Debye temperature, Poisson's ratio, shear modulus and maximum zone-centre phonon frequency without LO shift for a set of crystals of space group R3 that contain silicon

Using PET-OMat-S in UPET, we obtain the Debye temperature, Poisson's ratio, shear modulus and maximum zone-centre phonon frequency without LO shift of 12 crystals of space group R3 that contain silicon. The table below lists the results.

```
crystal     elastic Debye temperature (K)  Poisson's ratio  shear modulus (GPa)  max. phonon at Γ, no LO shift (cm⁻¹)
FeCo3Si3Ge                            563             0.27                104.0                                 414.9
Co7NiSi8                              613             0.28                111.2                                 435.0
Hf3Si3N8                              477             0.29                 78.7                                 898.7
Si5SnC6                               915             0.17                158.9                                 837.2
Fe3RuSi4                              607             0.26                117.7                                 457.1
Ni4Si3Ge                              333             0.40                 35.0                                 357.7
Co3PdSi4                              503             0.32                 82.4                                 394.1
Ru4SiSn3                              312             0.33                 55.9                                 346.0
Co3PdSi3Ge                            448             0.33                 71.8                                 381.6
Co3IrSi4                              490             0.31                 96.3                                 430.5
Ru4SiPb3                              204             0.38                 30.6                                 369.2
Ru4SiGe3                              385             0.31                 74.6                                 396.1
```

The maximum zone-centre phonon frequency without LO shift ranges from 346.0 cm⁻¹ for Ru4SiSn3 to 898.7 cm⁻¹ for Hf3Si3N8. The table shows a general tendency for the maximum zone-centre phonon frequency without LO shift to decrease as the Poisson's ratio increases, although not in every case. The tendency does not hold for Hf3Si3N8 and FeCo3Si3Ge. With 0.29 against 0.27, Hf3Si3N8 has the higher Poisson's ratio, yet its maximum zone-centre phonon frequency without LO shift is higher: 898.7 cm⁻¹ against 414.9 cm⁻¹.